The table below lists defect formation energy and density of states near the Fermi level for 10 oxygen interstitials, calculated with PBE in GPAW 26.7.0.

| crystal | crystal structure | defect | defect formation energy (eV) | DOS within 0.4 eV of the Fermi level (states/eV per atom) |
|---|---|---|---|---|
| Ti8C5 | R-3m | O interstitial, cell of 27 atoms | −5.50 | 0.45 |
| Al3Cu2 | P-3m1 | O interstitial, cell of 31 atoms | −2.37 | 0.25 |
| ZrSi | Cmcm | O interstitial, cell of 25 atoms | −2.01 | 0.36 |
| Re2PbO6 | R-3m | O interstitial, cell of 28 atoms | −0.66 | 0.31 |
| W3Si5Ge | Cm | O interstitial, cell of 28 atoms | 1.34 | 0.20 |
| MgFeO2 | R-3m | O interstitial, cell of 29 atoms | 1.61 | 0.31 |
| Ti2CN | R-3m | O interstitial, cell of 29 atoms | 1.78 | 0.31 |
| TaNbC2 | R-3m | O interstitial, cell of 29 atoms | 1.92 | 0.32 |
| TaC | rock salt | O interstitial, cell of 33 atoms | 2.36 | 0.30 |
| MoN | P6_3/mmc | O interstitial, cell of 33 atoms | 2.55 | 0.42 |

Sorting by defect formation energy does not bring the densities of states near the Fermi level into any recognisable order.

All defects are taken as neutral. Their energies refer to atoms exchanged with the pure elements.